### Calculated maximum zone-centre phonon frequency without LO shift, Poisson's ratio and shear modulus of crystals of space group Fmm2

The table below lists the maximum zone-centre phonon frequency without LO shift, Poisson's ratio and shear modulus of 12 crystals of space group Fmm2, as calculated with MACE-MPA-0 in MACE.

| crystal | max. phonon at Γ, no LO shift (cm⁻¹) | Poisson's ratio | shear modulus (GPa) |
|---|---|---|---|
| Hf3Nb5N8 | 619 | 0.28 | 168 |
| Ta5V3N8 | 538 | 0.32 | 131 |
| FeCoNi2B2 | 510 | 0.29 | 116 |
| TaNb7C8 | 506 | 0.38 | 83 |
| CoNi3B2 | 487 | 0.31 | 104 |
| Ta10Si3Ge3 | 412 | 0.28 | 128 |
| W3Si4Ge2 | 373 | 0.23 | 171 |
| W5Si7Ge3 | 372 | 0.23 | 173 |
| W3SiGe5 | 299 | 0.20 | 135 |
| AlGaIn2Sb2As2 | 295 | 0.30 | 22 |
| NbWMo3 | 238 | 0.34 | 107 |
| Nb2WMo2 | 233 | 0.36 | 85 |

The highest shear modulus in this set belongs to W5Si7Ge3 (173 GPa), and the lowest shear modulus belongs to AlGaIn2Sb2As2 (22 GPa). For most pairs of crystals in the table, the one whose shear modulus is higher has the lower Poisson's ratio. A counterexample appears with NbWMo3 and AlGaIn2Sb2As2: with 107 GPa against 22 GPa, NbWMo3 has the higher shear modulus, and still its Poisson's ratio is higher, at 0.34 compared with 0.30. Averaged over the 4 crystals that contain germanium, the shear modulus is 152 GPa. For the rest of the table the mean is 102 GPa.